**Computed volume per atom, density of states near the Fermi level and basal-plane product of resistivity and mean free path for crystals that contain ruthenium**

The volume per atom, density of states near the Fermi level and basal-plane product of resistivity and mean free path shown here for 19 crystals that contain ruthenium come from PBEsol calculations run in VASP. No calculation is needed for the mean atomic mass, since the formula fixes it.

```
crystal            mean atomic mass (u)  volume per atom (Å³)  DOS within 0.2 eV of the Fermi level (states/eV per atom)  basal-plane product of resistivity and mean free path (×10⁻¹⁶ Ω m²)
Al3NiRu2 (P4/mmm)                    57                  12.8                                                      0.588                                                                 8.05
Al3RhRu2 (P4/mmm)                    64                  13.2                                                      0.609                                                                 7.25
NiRuSiGe (P4mm)                      65                  12.4                                                      0.344                                                                11.36
Ru3Si2 (P-3m1)                       72                  13.7                                                      1.034                                                                 5.61
TiRu (CsCl type)                     74                  14.1                                                      0.263                                                                14.39
NbAl2Ru3 (P-3m1)                     75                  14.0                                                      0.450                                                                14.78
Co2RuMo (P4/mmm)                     79                  12.0                                                      0.868                                                                10.02
TaAl2Ru (I4/mmm)                     84                  15.1                                                      0.901                                                                 7.32
NiRu2 (P6_3/mmc)                     87                  12.5                                                      1.133                                                                 5.49
NiRu2 (I4/mmm)                       87                  12.5                                                      1.202                                                                 4.11
CoRu2 (P-62m)                        87                  12.3                                                      1.186                                                                 9.78
Ru3Mo (P-6m2)                       100                  13.8                                                      0.942                                                                 5.16
AgRu3 (I4/mmm)                      103                  14.0                                                      1.278                                                                 4.54
LaGaRu (P4/nmm)                     103                  22.1                                                      0.466                                                                28.58
TaNb2Ru3 (P4/mmm)                   112                  15.5                                                      0.994                                                                 7.28
CuAgIrRu (P3m1)                     116                  14.0                                                      0.761                                                                 5.88
PtRhRu2 (I4/mmm)                    125                  13.8                                                      1.203                                                                 3.92
PtRu (WC type)                      148                  14.2                                                      1.349                                                                 5.17
Ta2PtRu (I4/mmm)                    165                  15.7                                                      0.662                                                                 6.71
```

On the whole, a higher density of states near the Fermi level goes along with a smaller basal-plane product of resistivity and mean free path in this table. CoRu2 doesn't follow this tendency: its density of states near the Fermi level is higher than that of CuAgIrRu (1.186 states/eV per atom against 0.761 states/eV per atom), yet its basal-plane product of resistivity and mean free path is larger (9.78 ×10⁻¹⁶ Ω m² against 5.88 ×10⁻¹⁶ Ω m²). At 28.58 ×10⁻¹⁶ Ω m², the basal-plane product of resistivity and mean free path of LaGaRu is the largest basal-plane product of resistivity and mean free path here. The smallest basal-plane product of resistivity and mean free path is that of PtRhRu2, at 3.92 ×10⁻¹⁶ Ω m².